Crystals of space group P6_222: formation energy and lattice parameter a

Calculations with PET-OMat-S in UPET 0.3.1 gave the formation energy and lattice parameter a of 7 crystals of space group P6_222. The table below shows the results.

```
crystal  formation energy (eV/atom)   a (Å)
TaAl2                        -0.084  5.0134
NbAl2                        -0.151  5.0252
NbGe2                        -0.341  5.0255
Mg2Ni                        -0.169  5.1727
Mg2Cu                        -0.115  5.2420
Mg2Pt                        -0.676  5.4663
Mg2Pd                        -0.523  5.4696
```

- The formation energy of TaAl2 is -0.084 eV/atom. This is the highest value in the table. The formation energy of Mg2Pt is the lowest, at -0.676 eV/atom.
- Most crystals with a larger lattice parameter a show a lower formation energy.
- Compare Mg2Cu and NbGe2. The lattice parameter a is 5.2420 Å for Mg2Cu and 5.0255 Å for NbGe2. The formation energy is -0.115 eV/atom for Mg2Cu and -0.341 eV/atom for NbGe2. So Mg2Cu has the larger lattice parameter a but the higher formation energy.
- Only one element changes in the series Mg2Ni -0.169 eV/atom, Mg2Pd -0.523 eV/atom, Mg2Pt -0.676 eV/atom. Each step down the group lowers the formation energy.